Below are 8 point defects in crystals that contain thallium, each with its change in volume per atom and distance to the site's neighbours as calculated with r2SCAN in GPAW 26.7.0.

| crystal | crystal structure | defect | change in volume (%) | mean distance to neighbours (Å) |
|---|---|---|---|---|
| InTl | R-3m | 25% Cd | −3.494 | 3.3606 |
| TlCu2Se2 | I4/mmm | 25% S | −2.174 | 2.3351 |
| YMgTl | P-62m | 16.7% Al | −1.075 | 3.2475 |
| YTlS2 | R-3m | 25% Sn | −0.586 | 2.7176 |
| Tl2SnAs2S6 | P-3 | Cd-doped, cell of 33 atoms | 0.589 | 2.5344 |
| Tl3SbTe3 | R3m | 16.7% Zn | 1.791 | 3.8641 |
| TlCl | Cmcm | Te-doped, cell of 24 atoms | 1.926 | 3.2645 |
| Hf2TlC | P6_3/mmc | 25% S | 3.218 | 2.5517 |

Of all entries, Tl3SbTe3 with 16.7% Zn reaches the largest distance to the site's neighbours (3.8641 Å), while TlCu2Se2 with 25% S shows the smallest (2.3351 Å). In this table, the distance to the site's neighbours and the change in volume per atom show no clear relation. YMgTl with 16.7% Al and Te-doped TlCl have nearly the same distance to the site's neighbours (3.2475 Å and 3.2645 Å) but clearly different values of the change in volume per atom (−1.075 % and 1.926 %).